## Computed mean nearest-neighbour distance, lattice parameter c, formation energy and density of crystals of space group P4/nmm that contain nitrogen

Let's start with the table. It holds the mean nearest-neighbour distance, lattice parameter c, formation energy and density of 9 crystals of space group P4/nmm that contain nitrogen, all computed with r2SCAN in GPAW.

```
crystal  mean nearest-neighbour distance (Å)   c (Å)  formation energy (eV/atom)  density (g/cm³)
ZrWN                                   2.219  9.5847                     -0.2285           11.070
RuWN                                   2.305  8.7003                     -0.0708           14.358
YAlN2                                  1.985  8.6715                     -1.4252            4.985
ScAlN2                                 2.008  8.4313                     -1.6983            4.151
TiAlN2                                 2.025  8.3986                     -1.6095            4.759
TiWN                                   2.160  7.8187                     -0.3286           11.374
NbMoN                                  2.169  7.8103                     -0.9041            9.053
TiPbN2                                 2.050  7.6061                     -0.7283            8.174
NbCrN                                  2.076  7.3650                     -0.8083            7.931
```

The mean nearest-neighbour distance spans from 1.985 Å for YAlN2 up to 2.305 Å for RuWN. The density and the mean nearest-neighbour distance mostly go up together here. Where the density is higher, the mean nearest-neighbour distance is usually larger too. YAlN2 and ScAlN2 go against the trend. YAlN2 has the higher density of the two (4.985 g/cm³ versus 4.151 g/cm³), but its mean nearest-neighbour distance of 1.985 Å is smaller than the 2.008 Å we get for ScAlN2.